A table of Fermi velocity, net spin moment per atom and degree of spin polarisation near the Fermi level for crystals of three elements

Using r2SCAN in VASP, we calculated the Fermi velocity, net spin moment per atom and degree of spin polarisation near the Fermi level of 8 crystals of three elements, and the results are listed below.

```
crystal,structure,mean Fermi velocity (×10⁵ m/s),net moment per atom (μB),degree of spin polarisation (%)
CoCuMo2,P3m1,4.442,0.4,2.5
CoIrMo2,P3m1,3.989,0.3,14.9
NbCrN2,P4/mmm,5.706,0.7,18.4
ErAlAu,half-Heusler,2.291,1.1,26.6
FeCoNi2,P-3m1,3.325,1.5,70.5
AlFe2Mo,Heusler,1.820,0.2,90.4
AlFe2W,Heusler,1.979,0.2,93.4
Co2MoGe,Heusler,2.654,1.0,96.6
```

Crystals with a higher degree of spin polarisation near the Fermi level tend to have a lower Fermi velocity, though there are exceptions. Exceptions exist. Take Co2MoGe: its degree of spin polarisation near the Fermi level, 96.6 %, is higher than that of AlFe2Mo, 90.4 %. Yet its Fermi velocity, 2.654 ×10⁵ m/s, is higher than that of AlFe2Mo, 1.820 ×10⁵ m/s. Of the crystals listed, 3 contain aluminium. Their mean Fermi velocity is 2.030 ×10⁵ m/s, while the others have a mean of 4.023 ×10⁵ m/s. For Fermi velocity, the extremes are NbCrN2 (5.706 ×10⁵ m/s), with the highest value, and AlFe2Mo (1.820 ×10⁵ m/s), with the lowest value.